### Crystals of two elements: mean nearest-neighbour distance, minimum optical phonon frequency and transverse speed of sound

Calculations with EAM in LAMMPS 22 Jul 2025 gave the mean nearest-neighbour distance, minimum optical phonon frequency and transverse speed of sound listed here. The table holds 13 crystals of two elements. The mean atomic mass is not a calculated result. It follows from the formula.

```
crystal             mean nearest-neighbour distance (Å)  mean atomic mass (u)  min. optical phonon at Γ (cm⁻¹)  transverse speed of sound (km/s)
NiCu7 (Fm-3m)                                     2.553                 62.94                              104                             2.469
ZrNi3 (Cu3Au type)                                2.627                 66.83                              130                             2.532
Ni2Pd (P-6m2)                                     2.553                 74.60                               46                             2.247
Ni2Pd (CdI2 type)                                 2.528                 74.60                               84                             2.320
CoAg (P-3m1)                                      2.585                 83.40                               62                             2.203
TiMo3 (Cmmm)                                      2.719                 83.93                              102                             3.293
CoAg3 (P-6m2)                                     2.721                 95.64                               57                             2.022
AlPd7 (Fm-3m)                                     2.764                 96.49                               77                             2.064
Ta8Co (I4/mmm)                                    2.792                167.39                               52                             1.881
CuAu7 (Fm-3m)                                     2.850                180.29                               44                             1.333
Ta5W3 (P2/m)                                      2.775                182.03                               88                             2.318
Ta4W5 (P-3m1)                                     2.758                182.56                               89                             2.460
TaW2 (I4/mmm)                                     2.769                182.88                              145                             2.555
```

TaW2 has the highest minimum optical phonon frequency, at 145 cm⁻¹. CuAu7 has the lowest, at 44 cm⁻¹. Sort the crystals by transverse speed of sound. The minimum optical phonon frequency then mostly rises along the list. So a higher transverse speed of sound tends to go with a higher minimum optical phonon frequency. The tendency does not hold for Ni2Pd (P-6m2) and CoAg3. The transverse speed of sound is 2.247 km/s for Ni2Pd (P-6m2) and 2.022 km/s for CoAg3. The minimum optical phonon frequency is 46 cm⁻¹ for Ni2Pd (P-6m2) and 57 cm⁻¹ for CoAg3, so lower for Ni2Pd (P-6m2). Group the crystals. 3 of them contain cobalt, with a mean minimum optical phonon frequency of 57 cm⁻¹. The others give a mean of 91 cm⁻¹.